## Calculated maximum zone-centre phonon frequency without LO shift, volume per atom and minimum optical phonon frequency of crystals that contain tin

Calculations with r2SCAN, carried out in the unnamed code, provide the maximum zone-centre phonon frequency without LO shift, volume per atom and minimum optical phonon frequency of the 16 crystals that contain tin listed below.

```
crystal	max. phonon at Γ, no LO shift (cm⁻¹)	volume per atom (Å³)	min. optical phonon at Γ (cm⁻¹)
CaSn3 (Cu3Au type)	180.99	26.6	-35
LiIn2Sn (Heusler)	149.98	24.9	70
Rb2SnO2 (P2_12_12_1)	620.41	24.4	31
Hg2SnS3 (P-3m1)	204.92	21.9	-39
Cu2Sn3 (P-3m1)	167.84	21.1	57
Cu2ZnSnS4 (P-42m)	328.38	19.8	69
CuPdSnSb (P3m1)	216.09	19.6	103
RuSn2 (I4/mcm)	229.19	19.6	81
Au5Sn (R32)	132.62	18.4	34
SnC (wurtzite)	646.28	16.1	102
Ba2SnPbO6 (Fm-3m)	712.57	14.9	-165
ZnCdSn2O4 (P4/mmm)	273.86	14.0	-363
ZrSnO4 (P2_1/c)	763.50	12.5	97
HfSn3O8 (Cmmm)	773.35	12.2	102
GeSnO4 (P2/c)	790.68	10.4	155
Mg2GeSnO6 (C2/m)	715.14	10.0	80
```

As a rule, though not without exceptions, the crystals with the higher maximum zone-centre phonon frequency without LO shift are those with the smaller volume per atom. The tendency is not followed by Rb2SnO2 and Au5Sn. Here Rb2SnO2 has the higher maximum zone-centre phonon frequency without LO shift, 620.41 cm⁻¹ compared with 132.62 cm⁻¹, while its volume per atom of 24.4 Å³ is larger than the value of 18.4 Å³ for Au5Sn. The volume per atom ranges from 10.0 Å³ for Mg2GeSnO6 to 26.6 Å³ for CaSn3.

Negative values in the phonon frequency table should be read as imaginary frequencies. Their presence means that the structure, as given, is not stable.